This table holds calculated Fermi velocity and density of states near the Fermi level for 9 crystals of space group P-6m2. The method was rSCAN, run in GPAW. Structural relaxation was done first, with r2SCAN, not with the method used for the values here. Bear in mind that the mean atomic mass is not a computed value. The formula fixes it.

| crystal | mean Fermi velocity (×10⁵ m/s) | DOS within 0.2 eV of the Fermi level (states/eV per atom) | mean atomic mass (u) |
|---|---|---|---|
| CuPd2Sn | 6.7 | 0.380 | 99 |
| BaAlPb | 5.8 | 0.489 | 124 |
| CuAu2Sn | 9.8 | 0.332 | 144 |
| BaAlGe | 5.1 | 0.467 | 79 |
| ZnSiN2 | 5.2 | 0.260 | 30 |
| BaAlGa | 3.4 | 0.600 | 78 |
| BaAlSi | 5.0 | 0.466 | 64 |
| TiMoGe2 | 3.8 | 0.571 | 72 |
| BaAlSn | 5.4 | 0.454 | 94 |

Crystals with a higher mean atomic mass tend to have a higher Fermi velocity as well. The rule is not strict. BaAlGa is an exception. Its mean atomic mass is higher than that of ZnSiN2 (78 u against 30 u). Yet its Fermi velocity is lower: 3.4 ×10⁵ m/s against 5.2 ×10⁵ m/s. Look at this series, where one element moves down a group: BaAlSi 5.0 ×10⁵ m/s, BaAlGe 5.1 ×10⁵ m/s, BaAlSn 5.4 ×10⁵ m/s, BaAlPb 5.8 ×10⁵ m/s. The Fermi velocity rises at every step.